For 11 crystals that contain tin, the Young's modulus, transverse speed of sound and mean nearest-neighbour distance were calculated with PBEsol in GPAW. The values are given below.

```
crystal,structure,Young's modulus (GPa),transverse speed of sound (km/s),mean nearest-neighbour distance (Å)
PtSn,CsCl type,17.3,0.6,2.8781
GeSn,wurtzite,80.5,2.4,2.6401
CaSnTe2,P4/mmm,60.9,2.1,3.1454
Mg4SiSn,P4/mmm,83.2,3.4,2.7984
Si5Sn,P2_1/m,127.8,4.0,2.3831
ZnSnN2,P3m1,159.0,3.0,2.0347
Ni3Sn,Cu3Au type,232.9,3.0,2.5993
Cr3Sn,Pm-3n,259.7,3.4,2.4362
Na2AgSn,F-43m,43.2,1.8,3.0399
Si3Sn,P-4m2,116.7,3.6,2.4335
Zn2GeSnAs4,I-4,89.6,2.6,2.4621
```

- As a rule, the mean nearest-neighbour distance falls as the transverse speed of sound rises in this table.
- Against the tendency, the mean nearest-neighbour distance of Mg4SiSn is larger than that of Zn2GeSnAs4 (2.7984 Å against 2.4621 Å), although Mg4SiSn has the higher transverse speed of sound (3.4 km/s against 2.6 km/s).
- Split by whether they contain silicon, the crystals give mean transverse speeds of sound of 3.7 km/s (3 crystals) and 2.4 km/s (the rest).
- The highest transverse speed of sound in the table is found for Si5Sn (4.0 km/s), the lowest for PtSn (0.6 km/s).